## Distance to the site's neighbours and change in volume per atom for point defects in crystals that contain germanium

The data cover 10 point defects in crystals that contain germanium. Their distance to the site's neighbours and change in volume per atom were computed in VASP at the PBE level.

```
crystal,crystal structure,defect,mean distance to neighbours (Å),change in volume (%)
GeSn,wurtzite,25% Sb,2.909,7.6
Si4Ge3Sn,Pm,16.7% Bi,2.713,4.4
Co4SiGe3,R3,"25% Zn, +1% biaxial strain in the (0001) plane",2.683,4.5
Si3Ge5Sn2,R3m,"In-doped, cell of 30 atoms",2.646,1.7
Si3GeC2,Imm2,25% P,2.288,11.2
SiGe3,P3m1,"B-doped, cell of 32 atoms",2.185,-2.7
SiGe,P-3m1,"B-doped, −1.2% biaxial strain in the (0001) plane, cell of 32 atoms",2.116,-0.9
Si3Ge4Sn,Cm,12.5% C,2.105,-7.9
Si3Ge2C3,Cmm2,16.7% P,1.990,-0.8
Si2Ge2SnC,P3m1,16.7% Ga,1.982,-2.1
```

As a rule, a larger distance to the site's neighbours comes with a larger change in volume per atom. The trend is clear but not strict. Si4Ge3Sn with 16.7% Bi and Si3GeC2 with 25% P go against this tendency. Si4Ge3Sn with 16.7% Bi has the larger distance to the site's neighbours of the two (2.713 Å against 2.288 Å). Yet its change in volume per atom is smaller (4.4 % against 11.2 %). The largest change in volume per atom in the table belongs to Si3GeC2 with 25% P, at 11.2 %. The smallest belongs to Si3Ge4Sn with 12.5% C, at -7.9 %.